The following data cover 9 point defects in crystals that contain scandium. For each crystal they give the gap between filled and empty levels and maximum atomic spin moment, calculated with AM05 in SIESTA 5.4.2. Before these calculations, all structures had been relaxed with PBEsol.

| crystal | crystal structure | defect | gap between filled and empty levels (eV) | max. spin moment of an atom (μB) |
|---|---|---|---|---|
| ScGaCu2O4 | P-3m1 | Cu-on-Sc antisite, cell of 32 atoms | 0.00 | 0.033 |
| ScAl2N3 | P6_3mc | Hg-doped, cell of 36 atoms | 0.00 | 0.237 |
| Sc2AlGaO6 | R3 | Pb-doped, cell of 40 atoms | 0.11 | 0.245 |
| MgSc2O4 | spinel | Mg vacancy, cell of 27 atoms | 0.00 | 0.360 |
| Cs2ScAgCl6 | Fm-3m | Cl vacancy, cell of 29 atoms | 0.23 | 0.549 |
| ScZnAlO4 | R3m | Cu-doped, −3% biaxial strain in the (0001) plane, cell of 28 atoms | 0.00 | 0.553 |
| ScGaN2 | P3m1 | Ga vacancy, cell of 35 atoms | 0.20 | 0.666 |
| ScAlO3 | R32 | Ti-doped, cell of 40 atoms | 0.22 | 0.689 |
| ScTaO4 | P2/c | C-doped, cell of 24 atoms | 0.55 | 1.358 |

Crystals with a larger gap between filled and empty levels tend to have a larger maximum atomic spin moment. The trend does not hold for Pb-doped Sc2AlGaO6 relative to Cu-doped ScZnAlO4. The gap between filled and empty levels is larger for Pb-doped Sc2AlGaO6 (0.11 eV) than for Cu-doped ScZnAlO4 (0.00 eV). The maximum atomic spin moment of Pb-doped Sc2AlGaO6 (0.245 μB) is nonetheless smaller than that of Cu-doped ScZnAlO4 (0.553 μB).